Table of band gap, density and volume per atom for crystals of space group Pm that contain nitrogen

Here are 15 crystals of space group Pm that contain nitrogen with their band gap, density and volume per atom, calculated with AM05 using SIESTA 5.4.2. Unlike the other columns, the mean atomic mass is simply worked out from the formula.

| crystal | band gap (eV) | mean atomic mass (u) | density (g/cm³) | volume per atom (Å³) |
|---|---|---|---|---|
| Rb2Se2SN2O3 | 1.1 | 44 | 2.9 | 25.212 |
| Rb2S3N2O3 | 1.1 | 34 | 2.5 | 23.182 |
| Rb2PNO6 | 3.0 | 31 | 2.6 | 19.914 |
| K2PNO6 | 2.9 | 22 | 2.1 | 17.715 |
| Zr3SiGe2N8 | 1.9 | 40 | 4.6 | 14.426 |
| Na2PNO6 | 2.9 | 19 | 2.2 | 14.312 |
| Hf3SiGe2N8 | 2.0 | 59 | 6.9 | 14.171 |
| Hf2SiGe3N8 | 1.9 | 51 | 6.3 | 13.540 |
| AlGa3In4N8 | 0.5 | 50 | 6.2 | 13.476 |
| HfSiGe3SnN8 | 1.4 | 47 | 5.8 | 13.410 |
| SiGe3Sn2N8 | 1.3 | 43 | 5.3 | 13.312 |
| Nb2W3C2N3 | 0.0 | 80 | 12.8 | 10.391 |
| Ta2W3C2N3 | 0.0 | 98 | 15.7 | 10.376 |
| V2W3C2N3 | 0.0 | 72 | 12.5 | 9.532 |
| ScAlB2N4 | 2.1 | 19 | 3.5 | 8.817 |

Take Hf2SiGe3N8 and AlGa3In4N8. Their mean atomic mass is almost equal (51 u against 50 u), while their band gap differs clearly (1.9 eV against 0.5 eV). On the whole, the band gap falls as the mean atomic mass rises in this table. Hf3SiGe2N8 and Rb2S3N2O3 go the other way. The mean atomic mass is 59 u for Hf3SiGe2N8 and 34 u for Rb2S3N2O3, so higher for Hf3SiGe2N8, but the band gap of Hf3SiGe2N8 is larger, 2.0 eV against 1.1 eV. The 3 crystals that contain carbon have a mean band gap of 0.0 eV, and the others one of 1.8 eV.